# Maximum atomic spin moment and change in volume per atom of selenium-doped crystals

Each row of the table belongs to one of 15 selenium-doped crystals and shows its maximum atomic spin moment and change in volume per atom, as the unnamed code calculates them with HSE06.

| crystal | crystal structure | defect | max. spin moment of an atom (μB) | change in volume (%) |
|---|---|---|---|---|
| LiNbO3 | R3c | Se-doped, cell of 40 atoms | 0.16 | 0.17 |
| Al4C3 | R-3m | Se-doped, cell of 49 atoms | 0.14 | 1.68 |
| GaP | zinc blende | Se-doped, cell of 32 atoms | 0.32 | 1.74 |
| GaN | zinc blende | Se-doped, cell of 32 atoms | 0.44 | 2.29 |
| MgO | rock salt | Se-doped, cell of 54 atoms | 0.70 | 2.67 |
| BeSiN2 | Pna2_1 | Se-doped, cell of 64 atoms | 0.11 | 2.78 |
| CN | Pnnm | Se-doped, cell of 64 atoms | 0.34 | 3.37 |
| LiH3C3N3ClO3 | R3m | Se-doped, cell of 56 atoms | 0.44 | 3.60 |
| Mg2AsN3 | Cmc2_1 | Se-doped, cell of 48 atoms | 0.28 | 3.95 |
| Zn2PN3 | Cmc2_1 | Se-doped, cell of 36 atoms | 0.12 | 4.70 |
| ZnCN2 | I-42d | Se-doped, cell of 32 atoms | 0.16 | 4.72 |
| MgSiN2 | Pna2_1 | Se-doped, cell of 32 atoms | 0.10 | 5.41 |
| CuBC4N4 | P-43m | Se-doped, cell of 40 atoms | 0.34 | 6.36 |
| Mg2PN3 | Cmc2_1 | Se-doped, cell of 36 atoms | 0.09 | 6.89 |
| MnB2 | P6/mmm | Se-doped, cell of 24 atoms | 4.10 | 15.67 |

Knowing the change in volume per atom of a crystal in this table tells us little about its maximum atomic spin moment. Of all entries, Se-doped MnB2 has the largest maximum atomic spin moment, at 4.10 μB, and Se-doped Mg2PN3 the smallest maximum atomic spin moment, at 0.09 μB.